Crystals of four elements: shear moduli

The table holds calculated shear moduli. It covers 17 crystals of four elements. The method is MACE-MPA-0, and the program is MACE 0.3.16. The column of mean atomic mass comes from the chemical formula alone.

| crystal | mean atomic mass (u) | shear modulus (GPa) |
|---|---|---|
| SnPb4Se2S3 (I4/mmm) | 120 | 22 |
| Ta3Nb3Co4Cu2 (I4/mmm) | 99 | 50 |
| Hf2TaNbC4 (C2/m) | 85 | 213 |
| FeNi5PdRe (P4/mmm) | 80 | 90 |
| Sr2LaTaP4 (C2/m) | 77 | 37 |
| CaCdAsBr (P-6m2) | 77 | 8 |
| Ga3SbAsP (Cm) | 73 | 33 |
| Hf2Ti2TaN5 (Imm2) | 70 | 112 |
| KLaHf2O6 (P4/mmm) | 63 | 90 |
| Ga3BAs3N (Cm) | 57 | 24 |
| InBAsN (P3m1) | 54 | 26 |
| YbLuAl2O6 (P-3m1) | 50 | 64 |
| TiAlCoCu (Pmmm) | 49 | 57 |
| HfZn4SnO8 (F-43m) | 49 | 48 |
| LiTi2BiO6 (P4/mmm) | 41 | 74 |
| CaNbNO2 (P4mm) | 36 | 46 |
| B5AsP2N2 (Cm) | 22 | 107 |

- The shear modulus ranges from 8 GPa for CaCdAsBr to 213 GPa for Hf2TaNbC4.
- In this table, shear modulus and mean atomic mass show no clear relation.
- The mean shear modulus is 116 GPa for the 4 crystals that contain hafnium. For the remaining crystals it is 49 GPa.